Net spin moments per atom for a set of crystals of space group Pmn2_1 that contain phosphorus

Calculations with PBEsol in Quantum ESPRESSO were carried out for 8 crystals of space group Pmn2_1 that contain phosphorus, and the resulting net spin moments per atom are collected in the table. The mean atomic mass in the table is not a result of the calculations but follows directly from the formula.

```
crystal	mean atomic mass (u)	net moment per atom (μB)
ScMnNi2P2	47	0.535
Mn2AsP	54	0.740
MnCo2MoP2	55	0.526
MnFeNi2P2	48	0.478
Mn2CoNiP2	48	0.858
MnFeP2	43	0.227
FeCo2WP2	70	0.378
MnCo2WP2	70	0.526
```

The largest net spin moment per atom in the table is found for Mn2CoNiP2 (0.858 μB), and the smallest net spin moment per atom for MnFeP2 (0.227 μB). No consistent tendency linking net spin moment per atom to mean atomic mass can be made out from these data. Although the net spin moment per atom is nearly equal for ScMnNi2P2 (0.535 μB) and MnCo2WP2 (0.526 μB), their mean atomic mass differs clearly: 47 u against 70 u.